Using UPET with PET-OMat-S, the density and volume per atom of 9 crystals of space group R-3m were calculated, and they are listed in the following table. The mean atomic mass in the table is not a calculated result but follows directly from the formula.

| crystal | mean atomic mass (u) | density (g/cm³) | volume per atom (Å³) |
|---|---|---|---|
| Ge5Te3Se2 | 90.4 | 5.936 | 25.3 |
| NaCrS2 | 34.8 | 3.194 | 18.1 |
| MgNi4S8 | 39.7 | 3.675 | 17.9 |
| Hf3Al4C6 | 55.0 | 7.610 | 12.0 |
| Ge2Pb3Se5 | 116.2 | 7.152 | 27.0 |
| Nb7Co6 | 77.2 | 8.873 | 14.5 |
| YTaP2Cl2 | 67.1 | 5.077 | 21.9 |
| ZrFe6Ge4 | 65.2 | 7.984 | 13.6 |
| SrHfH6 | 34.0 | 6.657 | 8.5 |

As a tendency, the mean atomic mass increases with the volume per atom, so crystals with a larger volume per atom mostly show a higher mean atomic mass. The tendency does not hold for NaCrS2 and ZrFe6Ge4. Although the volume per atom of NaCrS2 is larger (18.1 Å³ against 13.6 Å³), its mean atomic mass is lower (34.8 u against 65.2 u).